Table of mean nearest-neighbour distance and density of states near the Fermi level for crystals of four elements

Below are the mean nearest-neighbour distance and density of states near the Fermi level of 6 crystals of four elements. They were calculated, not measured. The method was PBEsol, and the program was CP2K.

| crystal | structure | mean nearest-neighbour distance (Å) | DOS within 0.2 eV of the Fermi level (states/eV per atom) |
|---|---|---|---|
| BaNiAgP2 | I-4m2 | 2.60 | 0.61 |
| Sr2NbAsO6 | P4/mmm | 2.15 | 0.08 |
| VPb2BiO6 | P4/mmm | 2.14 | 0.17 |
| AlIn2Sb2N | I-4m2 | 2.46 | 0.36 |
| Y2Al2SiGe | Amm2 | 2.76 | 0.28 |
| LuYMgOs | F-43m | 3.00 | 0.58 |

The table shows a tendency. A larger mean nearest-neighbour distance usually comes with a higher density of states near the Fermi level. Compare Sr2NbAsO6 with VPb2BiO6. Sr2NbAsO6 has the larger mean nearest-neighbour distance of the two, 2.15 Å against 2.14 Å. Its density of states near the Fermi level is still lower, 0.08 states/eV per atom against 0.17 states/eV per atom. This pair is an exception.